## Crystals of space group I4/mmm that contain iridium: elastic constant C13 and shear modulus

This section reports the elastic constant C13 and shear modulus of 14 crystals of space group I4/mmm that contain iridium. The values were computed at the MACE-MPA-0 level using MACE.

| crystal | C13 (GPa) | shear modulus (GPa) |
|---|---|---|
| NiIrRu2 | 235 | 168.63 |
| Co2Ir2Ru | 226 | 164.15 |
| NiCuIr2 | 215 | 96.58 |
| Co2Ir | 196 | 137.08 |
| CuIr2 | 188 | 116.98 |
| Co4Ir | 179 | 118.06 |
| Co4IrSi10 | 163 | 57.22 |
| Fe4Ni4Ir | 157 | 75.64 |
| V7Ir | 153 | 67.60 |
| Ni2IrSi6 | 152 | 45.21 |
| Cu2Ir | 152 | 52.32 |
| HoIr2Sn2 | 120 | 35.01 |
| Ir2Si2Ge | 120 | 49.60 |
| NbAl5Ir2 | 96 | 91.75 |

The elastic constant C13 ranges from 96 GPa for NbAl5Ir2 to 235 GPa for NiIrRu2. A higher elastic constant C13 usually goes together with a higher shear modulus in this table. Ni2IrSi6 and NbAl5Ir2 run against this tendency. Ni2IrSi6 has the higher elastic constant C13 (152 GPa against 96 GPa), yet its shear modulus is lower (45.21 GPa against 91.75 GPa).